**Tungsten-doped crystals: change in volume per atom and distance to the site's neighbours**

This record gives calculated change in volume per atom and distance to the site's neighbours for 10 tungsten-doped crystals. The calculations were run in the unnamed code with PBEsol.

```
crystal   crystal structure                     defect  change in volume (%)  mean distance to neighbours (Å)
RbReO4               I4_1/a  W-doped, cell of 48 atoms                -0.020                           1.7866
Ta2Nb4C3                 Cm  W-doped, cell of 27 atoms                -0.706                           2.1402
NbN               NiAs type  W-doped, cell of 36 atoms                -0.279                           2.1508
ZrTiN2                   C2  W-doped, cell of 32 atoms                 0.209                           2.1716
MoP                 WC type  W-doped, cell of 36 atoms                 0.054                           2.4416
NiSi2              fluorite  W-doped, cell of 48 atoms                 1.502                           2.4460
FeCo              CsCl type  W-doped, cell of 32 atoms                 1.160                           2.4781
Ti3Al              P6_3/mmc  W-doped, cell of 24 atoms                -0.541                           2.8195
Ag                      fcc  W-doped, cell of 27 atoms                -0.155                           2.8456
Au                      fcc  W-doped, cell of 27 atoms                -0.196                           2.8501
```

The change in volume per atom did not follow the distance to the site's neighbours in any evident way. W-doped Ta2Nb4C3 and W-doped ZrTiN2 had nearly the same distance to the site's neighbours (2.1402 Å and 2.1716 Å) but clearly different change in volume per atom: -0.706 % against 0.209 %. The distance to the site's neighbours was largest for W-doped Au (2.8501 Å) and smallest for W-doped RbReO4 (1.7866 Å).